## Calculated values of volume per atom, density and formation energy for crystals that contain phosphorus

We calculate the volume per atom, density and formation energy of 12 crystals that contain phosphorus with LDA in SIESTA 5.4.2, and the table below gives the results. The column of mean atomic masses needs no calculation, since the formula fixes it.

```
crystal        structure  mean atomic mass (u)  volume per atom (Å³)  density (g/cm³)  formation energy (eV/atom)
AlGa4Sb2AsP2          Cm                 68.63                23.435            4.863                     -0.2698
AlGaIn3P5            R3m                 59.60                23.039            4.296                     -0.2971
Ga4AsPN2            Imm2                 51.60                19.111            4.484                      0.3937
Al2Ga3InP3N3        P31m                 42.74                15.584            4.554                     -0.6210
AlGa2InAsP3           Cm                 56.14                21.855            4.265                     -0.3600
Al2Ga2Sb3P            Pm                 73.71                26.152            4.680                     -0.1894
AlIn3SbAsP2         Ima2                 78.76                26.533            4.929                     -0.2193
Ga3P3H2              R3m                 38.01                16.566            3.810                     -0.2546
Ga2In4As3P3           Cm                 76.37                24.685            5.137                     -0.2345
Al3AsPN             P3m1                 33.47                17.331            3.207                     -0.6393
CdSnAsP       I2_12_12_1                 84.25                26.059            5.369                     -0.0592
In5As3P2              Cm                 86.08                26.629            5.368                     -0.2088
```

As a tendency, the table pairs a higher mean atomic mass with a larger volume per atom. The tendency does not hold for Al2Ga3InP3N3 and Al3AsPN. Although Al2Ga3InP3N3 has the higher mean atomic mass of the two, 42.74 u against 33.47 u, its volume per atom of 15.584 Å³ is smaller than the 17.331 Å³ of Al3AsPN. Al2Ga3InP3N3 gives the smallest volume per atom we find in this table, 15.584 Å³, while In5As3P2 gives the largest volume per atom, 26.629 Å³. Among the crystals that contain nitrogen, 3 in all, the mean volume per atom is 17.342 Å³. For the rest it is 23.884 Å³.

LDA typically underestimates volumes a little, so the densities it gives are slightly high. The results say nothing about whether all of these crystals can be made. Some of them exist only on paper.